For 18 crystals of space group C2/m that contain oxygen, the table gives band gap and net spin moment per atom. The values come from r2SCAN calculations run in the unnamed code. Before these calculations, all structures had been relaxed with PBEsol. The mean atomic mass is not a calculated result. It follows from the formula.

```
crystal       band gap (eV)  mean atomic mass (u)  net moment per atom (μB)
Mg3MnO4               2.550                    24                      0.00
Li2FeCoO4             0.579                    24                      0.62
Mn2P2O7               2.849                    26                      0.91
Li4NbCu3O8            0.000                    27                      0.22
Ca2Ti2MnO8            2.656                    28                      0.23
Ca2TiMn2O8            2.087                    28                      0.46
Ca2Mn3O8              1.941                    29                      0.69
BaMoP2O8              0.000                    35                      0.17
Cu2As2O7              0.727                    35                      0.18
Na2Cu2TeO6            1.625                    36                      0.00
Ba2MoSnP4O16          0.299                    36                      0.08
MnCuO2                0.214                    38                      1.00
LuScMn4O8             0.000                    41                      1.29
LuScFe4O8             0.000                    41                      1.29
Na2IrO3               0.000                    48                      0.17
Sr4RuSbO8             0.000                    50                      0.07
EuGaO3                0.421                    54                      1.20
Hf3VO8                0.443                    60                      0.08
```

In this table, net spin moment per atom and band gap show no clear relation.